Results for crystals of space group P3m1 that contain sulfur: lattice parameter a and density

The table below lists the lattice parameter a and density of 9 crystals of space group P3m1 that contain sulfur. All values were calculated with GFN1-xTB in tblite.

```
crystal     a (Å)  density (g/cm³)
TiNbMo2S8    3.26            4.749
NbMo3Se2S6   3.28            5.698
WMo3Se7S     3.34            7.519
W3MoSeS7     3.22            7.607
WMoSe3S      3.30            8.110
W3MoSe6S2    3.28            8.872
W4Se3S5      3.23            8.882
W3MoSe7S     3.29            9.081
WSeS         3.24            9.140
```

In the lattice parameter a column, the top value is found for WMo3Se7S and the bottom value for W3MoSeS7, 3.34 Å and 3.22 Å respectively. The density and the lattice parameter a show no clear relation in this table.